The table below collects the calculated density and effective electron mass of 13 crystals that contain beryllium, obtained with r2SCAN+rVV10 in the unnamed code. Only the mean atomic mass was not calculated, since it follows directly from the formula.

| crystal | mean atomic mass (u) | density (g/cm³) | electron mass (mₑ) |
|---|---|---|---|
| Mg3BeC8 (Immm) | 15 | 2.1 | 0.409 |
| Be3HgO4 (I-42m) | 36 | 6.8 | 0.325 |
| MgBe3C8 (Immm) | 12 | 2.0 | 0.349 |
| ZnBe3Te2SeS (Cm) | 57 | 4.7 | 0.317 |
| Be4Se3O (P-43m) | 36 | 4.3 | 0.389 |
| Be3CdO4 (I-42m) | 25 | 4.9 | 0.389 |
| Be3CoO4 (I-42m) | 19 | 3.9 | 1.032 |
| La2BeSb2Te (P-6m2) | 110 | 4.7 | 0.557 |
| ZnBe3Se3S (R3m) | 45 | 4.3 | 0.393 |
| MgBe3O4 (I-42m) | 14 | 3.0 | 0.477 |
| CaBe3O4 (I-42m) | 16 | 3.2 | 0.507 |
| Be4CdSe2S3 (R3m) | 40 | 3.9 | 0.540 |
| La2BeSb2S (P-6m2) | 94 | 4.5 | 0.544 |

No clear connection between the effective electron mass and the density appears in these data. Of the crystals listed, Be3CoO4 has the largest effective electron mass, 1.032 mₑ, and ZnBe3Te2SeS the smallest, 0.317 mₑ.